The table below has 14 films that contain gallium in it. The columns are electron affinity, minimum direct gap and ionisation energy. None of it is measured. It all comes from PBE runs in GPAW 26.7.0 with local orbitals. One thing to know: the crystal structures came from an earlier relaxation with PBEsol.

| crystal | crystal structure | film | electron affinity (eV) | minimum direct gap (eV) | ionisation energy (eV) |
|---|---|---|---|---|---|
| Al2GaP3(11-20) | P3m1 | 3.9 Å | 3.6 | 2.31 | 5.763 |
| GaCuSeS(010) | Cc | 7.7 Å | 3.7 | 1.32 | 5.020 |
| GaAlN2(11-20) | P3m1 | 6.3 Å | 3.6 | 2.30 | 5.861 |
| GaN(10-10) | wurtzite | 11.0 Å | 4.0 | 1.71 | 5.726 |
| Ga2SbAs(11-20) | R3m | 4.2 Å | 3.5 | 1.62 | 4.845 |
| Al4GaP5(100) | I-4 | 17.3 Å | 4.6 | 1.20 | 5.479 |
| Ga2AsP(11-20) | R3m | 5.9 Å | 4.8 | 0.53 | 5.111 |
| GaCuSe2(110) | I-42d | 17.7 Å | 4.0 | 0.74 | 4.784 |
| GaSb(10-10) | – | 8 Å, Sb at the surface | 3.8 | 0.74 | 4.387 |
| Ga3As2P(100) | Imm2 | 7.9 Å | 3.9 | 1.31 | 5.011 |
| GaTlTe2(101) | I4/mcm | 7.9 Å | 3.7 | 1.16 | 4.581 |
| Ga2O3(10-11) | R-3c | 6.2 Å | 5.2 | 2.81 | 7.972 |
| Al2GaAsP2(010) | Imm2 | 11.7 Å | 4.2 | 1.69 | 5.226 |
| Ga2SbP(10-10) | – | 8 Å, P at the surface | 4.5 | 0.75 | 5.223 |

Which crystal has the largest minimum direct gap? That's Ga2O3(10-11), at 2.81 eV. The smallest belongs to Ga2AsP(11-20), at 0.53 eV. Now compare the ionisation energy with the minimum direct gap. A higher ionisation energy mostly comes with a larger minimum direct gap. But look at Ga2AsP(11-20) and GaTlTe2(101). Ga2AsP(11-20) has the higher ionisation energy, 5.111 eV against 4.581 eV. Yet its minimum direct gap is smaller: 0.53 eV against 1.16 eV. One more case is Ga2SbP(10-10) against Ga2SbAs(11-20). The ionisation energy goes 5.223 eV for Ga2SbP(10-10) and 4.845 eV for Ga2SbAs(11-20). The minimum direct gap goes 0.75 eV for Ga2SbP(10-10) and 1.62 eV for Ga2SbAs(11-20). So Ga2SbP(10-10) has the higher ionisation energy, but its minimum direct gap is smaller.